The following table summarises calculated change in volume per atom and distance to the site's neighbours for 8 point defects in crystals that contain hafnium, obtained with PET-OMAD-S in UPET.

| crystal | crystal structure | defect | change in volume (%) | mean distance to neighbours (Å) |
|---|---|---|---|---|
| HfWO5 | Pmma | Mo-doped, cell of 28 atoms | −0.169 | 1.90 |
| HfTi3N4 | P4/mmm | 6.25% C | 0.407 | 2.09 |
| HfC | zinc blende | Ga-doped, cell of 32 atoms | −1.072 | 2.11 |
| HfN | rock salt | Re-doped, cell of 32 atoms | −1.008 | 2.23 |
| HfTiNbC3 | P3m1 | 25% Zr | 0.303 | 2.28 |
| Hf4C3N | Pm-3m | 12.5% Y | 2.921 | 2.37 |
| ZrHf5N6 | C2/m | 8.33% Se | 5.740 | 2.52 |
| Zr3Hf2Pb | P-6m2 | 8.33% Ti | −1.030 | 3.14 |

Of the crystals listed, Zr3Hf2Pb with 8.33% Ti has the largest distance to the site's neighbours (3.14 Å), while the smallest distance to the site's neighbours belongs to Mo-doped HfWO5 (1.90 Å). Neither a rising nor a falling tendency of the distance to the site's neighbours with the change in volume per atom can be made out in these data.